The table lists mean nearest-neighbour distance and density of states near the Fermi level for 8 crystals that contain antimony, calculated with PBE in Quantum ESPRESSO.

```
crystal             mean nearest-neighbour distance (Å)  DOS within 0.2 eV of the Fermi level (states/eV per atom)
YScSb4 (Amm2)                                     3.117                                                       0.54
Au2PbSb2 (Cmcm)                                   2.665                                                       0.53
La2InAgSb4 (P-4m2)                                3.172                                                       0.43
PdPtSbI (P3m1)                                    2.801                                                       0.41
Cu4SbAs (P4mm)                                    2.549                                                       0.34
Ag3Sb (Pmm2)                                      2.964                                                       0.30
B2SbN (Cm)                                        1.699                                                       0.27
ZrSbH3 (Cmcm)                                     2.002                                                       0.23
```

The mean nearest-neighbour distance is largest for La2InAgSb4 at 3.172 Å and smallest for B2SbN at 1.699 Å. A higher density of states near the Fermi level tends to go with a larger mean nearest-neighbour distance in this set. Counterexample: Au2PbSb2, density of states near the Fermi level 0.53 states/eV per atom, mean nearest-neighbour distance 2.665 Å, against Ag3Sb, density of states near the Fermi level 0.30 states/eV per atom, mean nearest-neighbour distance 2.964 Å. The density of states near the Fermi level is higher for Au2PbSb2, the mean nearest-neighbour distance smaller.